**Crystals that contain gallium: volume per atom and density**

The following table gives calculated volume per atom and density for 12 crystals that contain gallium. The calculations used PBE and were carried out with VASP 6.6.1. Mean atomic masses are included for reference. They follow from the formula of each crystal.

| crystal | volume per atom (Å³) | mean atomic mass (u) | density (g/cm³) |
|---|---|---|---|
| GaMo (R-3m) | 15.73 | 82.84 | 8.7 |
| GaInO2 (C2) | 13.26 | 54.14 | 6.8 |
| La3GaN4 (P3m1) | 19.82 | 67.81 | 5.7 |
| Ga2GeO2 (P4_2/mmc) | 14.27 | 48.81 | 5.7 |
| Ga4Sb3As (P3m1) | 28.47 | 89.89 | 5.2 |
| GaB2As3 (P3m1) | 16.97 | 52.68 | 5.2 |
| AlGa5As6 (P3m1) | 23.66 | 68.76 | 4.8 |
| BeGa2Se4 (I-4) | 23.04 | 66.33 | 4.8 |
| Al2GaSb3 (P6_3mc) | 30.09 | 81.49 | 4.5 |
| NaGa2 (P6/mmm) | 21.43 | 54.15 | 4.2 |
| Ga2Ge2O3 (I2_13) | 22.67 | 47.53 | 3.5 |
| AlGa2As3 (P-6m2) | 31.51 | 65.20 | 3.4 |

Values of the density lie between 3.4 g/cm³, for AlGa2As3, and 8.7 g/cm³, for GaMo. In general, a larger volume per atom is accompanied by a lower density, with some exceptions.

The tendency does not hold for Ga4Sb3As and NaGa2. Although the volume per atom of Ga4Sb3As is larger (28.47 Å³ compared with 21.43 Å³), its density, 5.2 g/cm³, is higher than that of NaGa2, 4.2 g/cm³. Compared with NaGa2, Ga4Sb3As has a larger volume per atom, yet a higher density. The explanation is its mean atomic mass of 89.89 u, which exceeds the 54.15 u of NaGa2. The 3 crystals that contain aluminium have a mean density of 4.2 g/cm³, compared with 5.5 g/cm³ for the others.